The table gives Fermi velocity, density of states near the Fermi level and mean nearest-neighbour distance for 11 crystals of two elements, calculated with r2SCAN in the unnamed plane-wave code.

| crystal | structure | mean Fermi velocity (×10⁵ m/s) | DOS within 0.2 eV of the Fermi level (states/eV per atom) | mean nearest-neighbour distance (Å) |
|---|---|---|---|---|
| LaY | P3m1 | 2.29 | 1.494 | 3.616 |
| HfMo | CsCl type | 4.46 | 1.750 | 2.866 |
| AuPt2 | I4/mmm | 3.72 | 1.196 | 2.785 |
| MgRh | CsCl type | 7.41 | 0.489 | 2.676 |
| FeTe | NiAs type | 3.21 | 0.870 | 2.657 |
| VRe | CsCl type | 5.27 | 0.428 | 2.616 |
| TiNi | P4/mmm | 3.40 | 1.295 | 2.606 |
| PdGe | I-4m2 | 6.79 | 0.497 | 2.570 |
| AlCu3 | I4/mmm | 10.02 | 0.305 | 2.558 |
| LaGe2 | I4/mmm | 7.32 | 0.401 | 2.546 |
| ZrF2 | I4/mmm | 2.71 | 0.663 | 2.323 |

As a rule, though with exceptions, a crystal with a larger mean nearest-neighbour distance here also has a higher density of states near the Fermi level. Not every pair follows the tendency. MgRh has a larger mean nearest-neighbour distance than TiNi (2.676 Å and 2.606 Å), but its density of states near the Fermi level is lower (0.489 states/eV per atom and 1.295 states/eV per atom).